## Minimum direct gaps of crystals of space group P3m1 that contain sulfur

For 18 crystals of space group P3m1 that contain sulfur, the table gives the minimum direct gaps as calculated with HSE06@PBE in GPAW. Before these calculations, the structures were relaxed with r2SCAN. The mean atomic mass comes from the formula alone, not from the calculations.

| crystal | minimum direct gap (eV) | mean atomic mass (u) |
|---|---|---|
| Mg3Cd3SeS5 | 2.074 | 54.12 |
| Cd4Te2SeS | 0.814 | 101.98 |
| HgPb3S4 | 1.748 | 118.80 |
| ZnS | 3.325 | 48.72 |
| Cd3Pb3SeS5 | 1.502 | 99.84 |
| Zn3Be2HgS6 | 1.925 | 50.59 |
| MgPbS2 | 2.327 | 73.91 |
| Be3Cd3SeS5 | 2.605 | 50.29 |
| Zn2CdS3 | 2.449 | 56.56 |
| Mg3HgS4 | 2.275 | 50.22 |
| Mg2TeS | 2.315 | 52.07 |
| Cd3SeS2 | 1.526 | 80.05 |
| Zn2TeS | 1.205 | 72.60 |
| Zn5PbS6 | 1.868 | 60.54 |
| Zn2BeS3 | 4.010 | 39.33 |
| ZnPb3Se2S2 | 2.220 | 113.63 |
| MgCdSeS | 2.611 | 61.94 |
| MgCd7Se2S6 | 1.635 | 72.59 |

A larger minimum direct gap generally goes with a lower mean atomic mass. Compare MgPbS2 with Zn3Be2HgS6: the minimum direct gap is 2.327 eV and 1.925 eV, so MgPbS2 has the larger minimum direct gap. The mean atomic mass of MgPbS2 (73.91 u) is nevertheless higher than that of Zn3Be2HgS6 (50.59 u).

The minimum direct gap ranges from 0.814 eV for Cd4Te2SeS to 4.010 eV for Zn2BeS3. Averaged over the 3 crystals that contain beryllium, the minimum direct gap is 2.847 eV. Averaged over the others, it is 1.993 eV.

Whether every crystal listed here can be made is not determined by these calculations, and some are known only as calculated structures.